## Crystals of two elements compared by volume per atom, band gap and density

Below are 8 crystals of two elements with their volume per atom, band gap and density, all computed at the r2SCAN level using Quantum ESPRESSO 7.5.

<table>
<tr><th>crystal</th><th>volume per atom (Å³)</th><th>band gap (eV)</th><th>density (g/cm³)</th></tr>
<tr><td>KI (rock salt)</td><td>44.1</td><td>4.57</td><td>3.126</td></tr>
<tr><td>CdSe (zinc blende)</td><td>28.9</td><td>0.84</td><td>5.490</td></tr>
<tr><td>SnS2 (P6_3mc)</td><td>24.1</td><td>1.46</td><td>4.205</td></tr>
<tr><td>ZrS2 (CdI2 type)</td><td>23.8</td><td>1.41</td><td>3.618</td></tr>
<tr><td>GaAs (zinc blende)</td><td>22.6</td><td>0.59</td><td>5.316</td></tr>
<tr><td>ZnS (zinc blende)</td><td>19.7</td><td>2.62</td><td>4.101</td></tr>
<tr><td>MgSi (Cmcm)</td><td>17.7</td><td>0.00</td><td>2.459</td></tr>
<tr><td>CdO (rock salt)</td><td>13.0</td><td>0.00</td><td>8.220</td></tr>
</table>

In this set, the volume per atom is largest for KI (44.1 Å³) and smallest for CdO (13.0 Å³). Broadly, a larger volume per atom goes with a larger band gap in this set. Compare CdSe and ZnS: CdSe has the larger volume per atom, 28.9 Å³ against 19.7 Å³, yet its band gap of 0.84 eV is smaller than the 2.62 eV found for ZnS.